Calculated minimum direct gaps of crystals of four elements

The 7 crystals of four elements below are listed with their minimum direct gaps, computed by MS-PBEl in VASP. Crystal structures were relaxed beforehand with HSE06. Mean atomic mass: computed from the formula, independent of the calculations.

```
crystal	mean atomic mass (u)	minimum direct gap (eV)
La2AlInO6 (R-3)	51.6	4.83
Zn4BeTe2Se3 (Imm2)	76.3	1.46
CuAg5As2S8 (C2)	63.1	0.68
La2ScInO6 (R-3)	53.4	4.87
La2ScInO6 (P2_1/c)	53.4	4.05
AlGaInSb3 (Cm)	96.1	0.46
CdAg2SiTe4 (I-42m)	108.3	0.52
```

- Extremes of minimum direct gap: maximum 4.87 eV (La2ScInO6 (R-3)), minimum 0.46 eV (AlGaInSb3).
- A higher mean atomic mass mostly goes with a smaller minimum direct gap in these crystals.
- A deviation: Zn4BeTe2Se3 has mean atomic mass 76.3 u and minimum direct gap 1.46 eV, while CuAg5As2S8 has mean atomic mass 63.1 u and minimum direct gap 0.68 eV. Although the mean atomic mass of Zn4BeTe2Se3 is higher, its minimum direct gap is larger.
- For the 3 members that contain lanthanum, the mean minimum direct gap is 4.58 eV. For all other members it is 0.78 eV.